**Maximum shift of a host atom, outward shift of the neighbours and density of states near the Fermi level of point defects in crystals that contain zirconium**

The table below covers 11 point defects in crystals that contain zirconium and gives the maximum shift of a host atom, outward shift of the neighbours and density of states near the Fermi level of each. PBEsol calculations in the unnamed plane-wave code supply every value.

| crystal | crystal structure | defect | max. shift of a host atom (Å) | mean outward shift of neighbours (Å) | DOS within 0.4 eV of the Fermi level (states/eV per atom) |
|---|---|---|---|---|---|
| ZrHfN2 | Pm | Hf vacancy (site 1 of 3), cell of 23 atoms | 0.11 | 0.103 | 0.26 |
| Zr2Rh | I4/mcm | Zr-on-Rh antisite, cell of 24 atoms | 0.09 | 0.086 | 1.22 |
| ZrVC2 | P4/mmm | C vacancy (next to 2 V and 4 Zr), +1.5% biaxial strain in the (001) plane, cell of 31 atoms | 0.18 | 0.081 | 0.44 |
| ZrFe2 | cubic Laves | Zr-on-Fe antisite, cell of 24 atoms | 0.09 | 0.080 | 1.02 |
| Zr3Hf2N5 | C2/m | Zr vacancy (site 1 of 2), cell of 29 atoms | 0.11 | 0.076 | 0.26 |
| ZrTa2C3 | P-3m1 | C vacancy (next to 3 Ta and 3 Zr), cell of 23 atoms | 0.08 | 0.058 | 0.31 |
| ZrTi3Si8 | Cm | Zr-on-Ti antisite (site 1 of 2), cell of 24 atoms | 0.07 | 0.051 | 0.27 |
| Zr3HfNb2N6 | P-6m2 | Zr-on-Hf antisite, cell of 48 atoms | 0.02 | 0.016 | 0.35 |
| ZrZn3Ni2 | P6/mmm | Zr vacancy, cell of 35 atoms | 0.09 | 0.015 | 0.63 |
| Zr3Ti3SiGe2 | P-62m | Ge vacancy, cell of 26 atoms | 0.04 | 0.005 | 0.78 |
| Zr2HfTi2N5 | Cm | Ti-on-Zr antisite (site 2 of 2), cell of 30 atoms | 0.06 | −0.053 | 0.39 |

A larger outward shift of the neighbours generally goes with a larger maximum shift of a host atom in this table. The tendency does not hold for the Zr-on-Rh antisite in Zr2Rh and the Zr vacancy in Zr3Hf2N5. Although the Zr-on-Rh antisite in Zr2Rh has a larger outward shift of the neighbours (0.086 Å, against 0.076 Å for the Zr vacancy in Zr3Hf2N5), its maximum shift of a host atom of 0.09 Å is smaller than the 0.11 Å of the Zr vacancy in Zr3Hf2N5. The C vacancy in ZrTa2C3 also breaks the tendency: its outward shift of the neighbours of 0.058 Å is larger than the 0.015 Å of the Zr vacancy in ZrZn3Ni2, yet its maximum shift of a host atom of 0.08 Å is smaller than the 0.09 Å of the Zr vacancy in ZrZn3Ni2. The Ti-on-Zr antisite in Zr2HfTi2N5 shows the smallest outward shift of the neighbours (−0.053 Å), while the Hf vacancy in ZrHfN2 shows the largest (0.103 Å).